**Results for films that contain germanium: surface energy and mean nearest-neighbour distance**

We calculate the surface energy and mean nearest-neighbour distance of 8 films that contain germanium with rigid-ion Morse, using LAMMPS, and collect the results in the table below.

```
crystal	crystal structure	film	surface energy (J/m²)	mean nearest-neighbour distance (Å)
MgGeO3(0001)	R-3	13.9 Å	1.22	1.8815
ZrGeO4(010)	P2_1/m	7.4 Å	1.40	1.8188
TiGeO4(010)	Cmmm	13.0 Å	1.71	1.8652
GeSnO4(100)	I-4m2	7.8 Å	1.72	1.8583
ZnGeO3(11-20)	R3c	7.5 Å	1.85	1.8239
SiGeO4(010)	Cmmm	9.3 Å	1.95	1.7808
Si3GeO8(010)	Immm	9.0 Å	1.96	1.7338
GeO2(001)	P4_2/mnm	8.7 Å	2.47	1.7820
```

Sorting by mean nearest-neighbour distance, we find that the surface energy mostly falls as the mean nearest-neighbour distance rises. GeSnO4(100) departs from this tendency. Its mean nearest-neighbour distance is larger than that of ZrGeO4(010) (1.8583 Å against 1.8188 Å), but its surface energy is higher (1.72 J/m² against 1.40 J/m²).